Collected here are the bulk modulus and volume per atom of 13 crystals of two elements, as obtained from PBEsol calculations in VASP.

```
crystal              bulk modulus (GPa)  volume per atom (Å³)
LiGd (CsCl type)                   27.3                  25.0
PtSn (CsCl type)                  142.8                  18.4
ScTe (rock salt)                   70.8                  24.5
Ba3Li (Fm-3m)                       6.0                  48.2
NiAs2 (fluorite)                  128.9                  16.1
MnS (rock salt)                    61.9                  15.2
KBa (CsCl type)                     6.7                  65.1
Hf3Ti (Cu3Au type)                109.7                  20.3
Al2Cd (CdI2 type)                  72.9                  18.1
KLi (CsCl type)                     6.3                  44.5
Zn2C (antifluorite)               147.6                  11.3
AlPt (P2_13)                      203.9                  14.4
RbBr (CsCl type)                   17.2                  33.8
```

Where the bulk modulus is higher, the volume per atom is mostly smaller. Against this trend, PtSn has a higher bulk modulus than MnS (142.8 GPa and 61.9 GPa), but a volume per atom that is larger, 18.4 Å³ as opposed to 15.2 Å³. The 3 crystals that contain lithium have a mean bulk modulus of 13.2 GPa, the others one of 96.2 GPa.